### A computational survey of band gap and electron affinity in films with (001) faces

Using SIESTA at the PBE level, we have calculated the band gap and electron affinity of 13 films with (001) faces. The results are collected in the table below.

| crystal | crystal structure | film | band gap (eV) | electron affinity (eV) |
|---|---|---|---|---|
| ZrHfO4(001) | P2_1 | 15.8 Å | 3.3 | 1.08 |
| HfSiO4(001) | P2_1/c | 7.5 Å | 3.2 | 2.41 |
| SrMgO2(001) | Pnma | 17.1 Å | 2.8 | 2.46 |
| ZrO2(001) | I4_1/amd | 16.2 Å | 2.9 | 2.64 |
| CaWO4(001) | I4_1/a | 5.8 Å | 4.2 | 3.05 |
| HfTiO4(001) | P2/c | 7.7 Å | 2.3 | 3.59 |
| SrCuO2(001) | Cmcm | 4.0 Å | 0.4 | 3.67 |
| MgTi2O5(001) | Cmcm | 15.2 Å | 2.1 | 3.71 |
| Ge(001) | P4_32_12 | 10.7 Å, H-capped | 1.2 | 3.85 |
| Hf5S2O8(001) | – | 13 Å, S at the surface | 2.6 | 4.16 |
| TiCu4S4(001) | I-42m | 21.4 Å | 1.0 | 4.69 |
| MgTa2O6(001) | P4_2/mnm | 9.3 Å | 2.6 | 4.75 |
| AlGaS3(001) | C2/m | 13.8 Å | 1.3 | 4.91 |

Values of the electron affinity range from 1.08 eV for ZrHfO4(001) to 4.91 eV for AlGaS3(001). A larger electron affinity is, for the most part, accompanied by a smaller band gap. Comparing MgTa2O6(001) with SrCuO2(001) illustrates a departure from the trend. With an electron affinity of 4.75 eV against 3.67 eV, MgTa2O6(001) might be expected to follow the pattern, yet its band gap of 2.6 eV is larger than the 0.4 eV found for SrCuO2(001).